Calculated substitution energy and distance to the site's neighbours of vanadium-doped crystals

The table below lists the substitution energy and distance to the site's neighbours of 10 vanadium-doped crystals, calculated with PET-OMAD-S in UPET.

| crystal | crystal structure | defect | substitution energy (eV) | mean distance to neighbours (Å) |
|---|---|---|---|---|
| WMoO6 | P4cc | V-doped, cell of 32 atoms | 0.617 | 1.8257 |
| Zr2HfCN2 | P3m1 | V-doped, cell of 24 atoms | 1.985 | 2.2282 |
| WSe2 | – | V-doped, sheet, cell of 36 atoms | -0.693 | 2.4701 |
| Ti2GeC | P6_3/mmc | V-doped, cell of 32 atoms | 0.675 | 2.0376 |
| HfW2 | cubic Laves | V-doped, cell of 24 atoms | 1.697 | 3.1338 |
| TiNiSi2 | Pmmm | V-doped, cell of 32 atoms | 0.605 | 2.5581 |
| Pd | fcc | V-doped, cell of 27 atoms | -1.782 | 2.6876 |
| TiNb3N4 | Imm2 | V-doped, cell of 32 atoms | 0.952 | 2.1509 |
| Ti2CN | R-3m | V-doped, cell of 28 atoms | 1.239 | 2.1029 |
| NbBr2O | – | V-doped, sheet, cell of 32 atoms | 0.794 | 1.8310 |

Among the crystals considered, V-doped Zr2HfCN2 has the highest substitution energy (1.985 eV) and V-doped Pd the lowest (-1.782 eV). We find no systematic dependence of the distance to the site's neighbours on the substitution energy among these crystals.

Comparable values of the substitution energy (0.617 eV for V-doped WMoO6, 0.605 eV for V-doped TiNiSi2) are accompanied by distinctly different values of the distance to the site's neighbours (1.8257 Å and 2.5581 Å). The mean substitution energy is 1.392 eV for the 3 crystals that contain nitrogen and 0.273 eV for the rest of the set. Each defect is taken to be neutral, and the energies refer to atoms added or removed by exchange with the pure elements.